## Table of minimum direct gap and formation energy for crystals that contain aluminium

Calculations with PBEsol in the unnamed plane-wave code give the minimum direct gap and formation energy of 11 crystals that contain aluminium. The table collects the results.

```
crystal      structure  minimum direct gap (eV)  formation energy (eV/atom)
AlCuS2        P6_3/mmc                     1.51                     -0.7318
AlGaO3            R-3c                     3.00                     -2.4150
LiAlSe2          I-42d                     2.91                     -1.0596
Al7SbAs6           R3m                     0.77                     -0.3715
GaAlP2          Pmn2_1                     1.43                     -0.4861
La2ScAlO6       P4/mmm                     2.85                     -3.3885
AlGa2InAsP3         Cm                     1.31                     -0.3631
Al2In3Sb5          R3m                     0.16                     -0.0769
LiAl2AgS4          I-4                     2.85                     -1.0346
NbAlO4           P-4m2                     2.25                     -2.7125
Al2GaInS6           Cm                     1.05                     -0.8045
```

The minimum direct gap and the formation energy tend to move in opposite directions. Where the minimum direct gap is larger, the formation energy is mostly lower. Compare AlGaO3 and La2ScAlO6. The minimum direct gap of AlGaO3 is larger, at 3.00 eV against 2.85 eV. Yet its formation energy is higher: -2.4150 eV/atom against -3.3885 eV/atom. LiAlSe2 and NbAlO4 also run against the tendency. With 2.91 eV, the minimum direct gap of LiAlSe2 is larger than the 2.25 eV of NbAlO4. The formation energy of LiAlSe2, at -1.0596 eV/atom, is higher than that of NbAlO4, at -2.7125 eV/atom. The mean formation energy is -2.8387 eV/atom among the 3 crystals that contain oxygen. It is -0.6160 eV/atom among all other entries. Among these crystals, the formation energy of Al2In3Sb5 is highest, namely -0.0769 eV/atom. That of La2ScAlO6 is lowest, namely -3.3885 eV/atom.